**Current results on density, mean nearest-neighbour distance and formation energy for crystals that contain bismuth**

In this round I calculated density, mean nearest-neighbour distance and formation energy for 6 crystals that contain bismuth using the unnamed code with r2SCAN+rVV10+SOC, and I list the values here. I list the mean atomic mass for reference. It comes from the chemical formula, not from the calculations.

<table>
<tr><th>crystal</th><th>structure</th><th>density (g/cm³)</th><th>mean nearest-neighbour distance (Å)</th><th>mean atomic mass (u)</th><th>formation energy (eV/atom)</th></tr>
<tr><td>GeBi2Te4</td><td>R3m</td><td>7.20</td><td>3.023</td><td>143</td><td>-0.13</td></tr>
<tr><td>GeBi2Sb2Te7</td><td>P3m1</td><td>6.93</td><td>3.032</td><td>136</td><td>-0.13</td></tr>
<tr><td>GeBi2Te2S2</td><td>Imm2</td><td>6.42</td><td>2.651</td><td>116</td><td>-0.14</td></tr>
<tr><td>BiSbTe2S</td><td>R3m</td><td>6.74</td><td>2.932</td><td>124</td><td>-0.17</td></tr>
<tr><td>InBiTe2Se</td><td>R3m</td><td>7.05</td><td>2.953</td><td>132</td><td>-0.36</td></tr>
<tr><td>InGe2BiS5</td><td>P3m1</td><td>5.18</td><td>2.600</td><td>70</td><td>-0.41</td></tr>
</table>

On the whole, a higher mean atomic mass is mostly found in the crystals whose mean nearest-neighbour distance is larger. The trend fails for GeBi2Sb2Te7 and GeBi2Te4. GeBi2Sb2Te7 leads in mean nearest-neighbour distance, 3.032 Å to 3.023 Å, and yet its mean atomic mass of 136 u is lower than the 143 u of GeBi2Te4. Some of these crystals exist only on paper, and calculations of this kind cannot show whether each of them can be made.